Here we give calculated maximum atomic spin moment and electron affinity for 6 single layers. All values come from r2SCAN+rVV10 runs in VASP 6.6.1. All crystal structures used here come from an earlier relaxation with r2SCAN.

| crystal | max. spin moment of an atom (μB) | electron affinity (eV) |
|---|---|---|
| VBrO | 1.88 | 5.3 |
| VCl3 | 1.86 | 6.1 |
| FeH2O2 | 3.67 | 1.1 |
| FeCl3 | 3.99 | 6.6 |
| VClO | 1.88 | 5.5 |
| TiBr3 | 0.90 | 4.9 |

No clear link between maximum atomic spin moment and electron affinity appears in these data. In this set, the maximum atomic spin moment is largest for FeCl3 (3.99 μB) and smallest for TiBr3 (0.90 μB).